Table of mean nearest-neighbour distance and band gap for crystals of space group R-3m

VASP calculations with r2SCAN+rVV10 gave the mean nearest-neighbour distance and band gap of the 13 crystals of space group R-3m in the table. The mean atomic mass is taken from the formula, not computed.

| crystal | mean nearest-neighbour distance (Å) | mean atomic mass (u) | band gap (eV) |
|---|---|---|---|
| CoNi4Si10 | 2.295 | 38.30 | 0.0 |
| Bi | 3.076 | 208.98 | 0.0 |
| CoNi3Si8 | 2.291 | 38.31 | 0.0 |
| PdBr2 | 2.637 | 88.74 | 0.0 |
| Mo2PSe2 | 2.490 | 76.16 | 0.0 |
| GaInAs2 | 2.708 | 83.60 | 0.0 |
| ZrHfSe4 | 2.660 | 97.60 | 0.0 |
| Mo2PS2 | 2.409 | 57.40 | 0.0 |
| ZrBr | 2.772 | 85.56 | 0.0 |
| Y2Te2S | 2.951 | 93.01 | 0.8 |
| TaVO4 | 2.064 | 49.31 | 1.3 |
| NaCuI2 | 2.954 | 85.08 | 1.9 |
| SrCa2P2O8 | 1.735 | 27.52 | 6.2 |

- The largest mean nearest-neighbour distance belongs to Bi, at 3.076 Å, and the smallest mean nearest-neighbour distance to SrCa2P2O8, at 1.735 Å.
- Sorting by mean atomic mass roughly sorts by mean nearest-neighbour distance as well, with larger mean nearest-neighbour distances mostly among crystals of higher mean atomic mass.
- The tendency fails for ZrHfSe4 compared with NaCuI2. Its mean atomic mass is higher (97.60 u against 85.08 u), but its mean nearest-neighbour distance is smaller (2.660 Å against 2.954 Å).